Single layers that contain oxygen: band gap and energy above the bulk

Below you'll find band gap and energy above the bulk for 8 single layers that contain oxygen. These are calculated values. I used GPAW 26.7.0 with r2SCAN+D3(BJ).

```
crystal   band gap (eV)  energy above the bulk (J/m²)
AsPO4               5.0                          0.90
CdMoTeO6            3.5                          0.55
MgCdH4O4            3.2                          0.60
ZnSn5O6             3.0                          0.43
Hg4TeSO8            2.8                          0.53
Ge2CO2              2.3                          0.45
TiBrO               0.0                          0.27
TiClO               0.0                          0.29
```

Crystals with a higher energy above the bulk mostly have a larger band gap as well. It's a tendency, not a rule. CdMoTeO6 and MgCdH4O4 are a counterexample. With 0.60 J/m² against 0.55 J/m², MgCdH4O4 has the higher energy above the bulk. But its band gap is smaller: 3.2 eV, against 3.5 eV for CdMoTeO6.